This section records the mean nearest-neighbour distance, electron affinity and band gap calculated for 11 single layers that contain selenium. All values came from PBE calculations carried out in Quantum ESPRESSO 7.5.

```
crystal,mean nearest-neighbour distance (Å),electron affinity (eV),band gap (eV)
Pt3Se4S2,2.461,4.41,1.49
La2Se2S,2.936,4.57,2.22
GaSe,2.482,3.98,1.83
PtSnSe4,2.569,4.63,0.86
Pt3Se2S4,2.431,4.48,1.60
ZrPtSe4,2.590,4.93,0.22
Bi6Te6SeS2,3.054,4.55,0.92
Ge2TeSe,2.616,3.38,0.97
Bi6Te6Se2S,3.065,4.57,0.89
In2Se3,2.737,5.69,0.49
Mo3Se2S4,2.441,4.11,1.59
```

Of the crystals in the table, In2Se3 had the largest electron affinity, at 5.69 eV, and Ge2TeSe the smallest, at 3.38 eV. The table showed a tendency for the electron affinity to be smaller in crystals where the band gap was larger. Compared with Ge2TeSe, La2Se2S had a larger band gap, 2.22 eV against 0.97 eV, and yet a larger electron affinity, 4.57 eV against 3.38 eV, contrary to the tendency.